## Distance to the site's neighbours and density of states near the Fermi level of point defects in crystals that contain platinum

Below are distance to the site's neighbours and density of states near the Fermi level for 9 point defects in crystals that contain platinum. The values were computed with PBEsol, using VASP 6.6.1.

```
crystal,crystal structure,defect,mean distance to neighbours (Å),DOS within 0.4 eV of the Fermi level (states/eV per atom)
Co3Cu3Pt2,P-4m2,25% Ag,2.580,1.009
MnFeNi5Pt,P4/mmm,20% Li,2.515,0.772
Ni2Pt2Si3Ge,Pm,25% Pd,2.633,0.263
NiPdPt2Si4,Pm,25% Au,2.705,0.301
PtTeSe,P3m1,"Sb-doped, cell of 27 atoms",2.655,0.304
MnPtSb,half-Heusler,25% Zn,2.696,0.336
SrPt2,cubic Laves,"Ta-doped, cell of 24 atoms",3.200,0.597
PtWMo2,Amm2,"Ta-doped, cell of 32 atoms",2.819,0.833
Fe3Pt,Cu3Au type,25% Pb,2.668,1.138
```

Of the crystals listed, Ta-doped SrPt2 has the largest distance to the site's neighbours and MnFeNi5Pt with 20% Li the smallest. Density of states near the Fermi level and distance to the site's neighbours show no clear relation in this table.